### Band gap and effective hole mass across a set of crystals that contain oxygen

We calculated the band gap and effective hole mass of 19 crystals that contain oxygen with AM05, running the calculations in SIESTA 5.4.2. The table gathers the results. The geometry of each crystal comes from an earlier relaxation with r2SCAN, a separate method. The mean atomic mass was not calculated in the usual sense. You can get it from the formula alone.

| crystal | structure | mean atomic mass (u) | band gap (eV) | hole mass (mₑ) |
|---|---|---|---|---|
| LuTaO4 | P2/c | 70 | 4.00 | 1.9 |
| Ba2MgGe2O7 | P-42_1m | 46 | 3.80 | 6.8 |
| HfO2 | fluorite | 70 | 3.79 | 0.7 |
| WSnO4 | P2_13 | 61 | 3.60 | 4.4 |
| Lu2YSc3O9 | P3m1 | 48 | 3.33 | 0.9 |
| La2ScAlO6 | P-6m2 | 45 | 3.21 | 2.3 |
| HfTiO4 | Pmc2_1 | 48 | 2.73 | 3.7 |
| AlGa2InO6 | R3 | 38 | 2.63 | 1.6 |
| SnSiO4 | P2_1 | 35 | 2.45 | 4.5 |
| La2AlBiO6 | P-6m2 | 61 | 2.41 | 1.1 |
| Bi2O3 | P2_1/c | 93 | 2.24 | 1.2 |
| SrTiAl2O6 | R32 | 29 | 1.92 | 1.3 |
| LaTiAlPbO6 | P4/nmm | 52 | 1.56 | 1.0 |
| NbAlPb2O6 | Amm2 | 63 | 1.44 | 0.5 |
| NbAlSn2O6 | Amm2 | 45 | 1.44 | 0.5 |
| In2Pb3O6 | I4/mmm | 86 | 1.29 | 1.3 |
| Sr2TaInO6 | P4/mmm | 57 | 0.83 | 0.6 |
| SrTiBi2O6 | R32 | 65 | 0.82 | 0.6 |
| In2Sn3O6 | I4/mmm | 62 | 0.31 | 0.6 |

As a rough rule, crystals with a larger effective hole mass also tend to have a larger band gap. SnSiO4 and HfO2 run against this tendency. SnSiO4 has the larger effective hole mass of the two (4.5 mₑ and 0.7 mₑ), while its band gap is smaller (2.45 eV and 3.79 eV). Keep in mind that such calculations cannot show whether every one of these crystals can be made, and some are known only on paper.